Calculated density of states near the Fermi level and surface energy for films that contain molybdenum

The table below lists 8 films that contain molybdenum with their density of states near the Fermi level and surface energy, all calculated with PBEsol in VASP 6.6.1.

```
crystal       crystal structure    film  DOS within 0.2 eV of the Fermi level (states/eV per atom)  surface energy (J/m²)
CoMo(101)                P4/mmm   4.3 Å                                                        1.3                    2.8
TaMo2(100)                 Fmmm   6.3 Å                                                        1.3                    3.7
TiMo(010)                  Cmmm   6.9 Å                                                        1.2                    2.4
NbMo5(010)                 Cmmm   6.7 Å                                                        0.9                    3.1
Ti3MoCN(010)               Imm2   8.4 Å                                                        0.8                    2.2
TaMo3N4(010)               C2/m   4.3 Å                                                        0.6                    2.8
WMoN2(110)                 Pmm2   5.0 Å                                                        0.5                    2.1
MoB4(110)                  Immm  10.1 Å                                                        0.2                    2.3
```

Crystals with a higher surface energy mostly have a higher density of states near the Fermi level as well, although this is a tendency rather than a strict rule. An exception appears with NbMo5(010) and CoMo(101). The density of states near the Fermi level of NbMo5(010) is lower (0.9 states/eV per atom, against 1.3 states/eV per atom for CoMo(101)), even though NbMo5(010) has the higher surface energy (3.1 J/m², against 2.8 J/m²). The mean surface energy is 2.4 J/m² among the 3 crystals that contain nitrogen and 2.9 J/m² among the rest. Among these crystals, TaMo2(100) has the highest surface energy, at 3.7 J/m², and WMoN2(110) the lowest surface energy, at 2.1 J/m².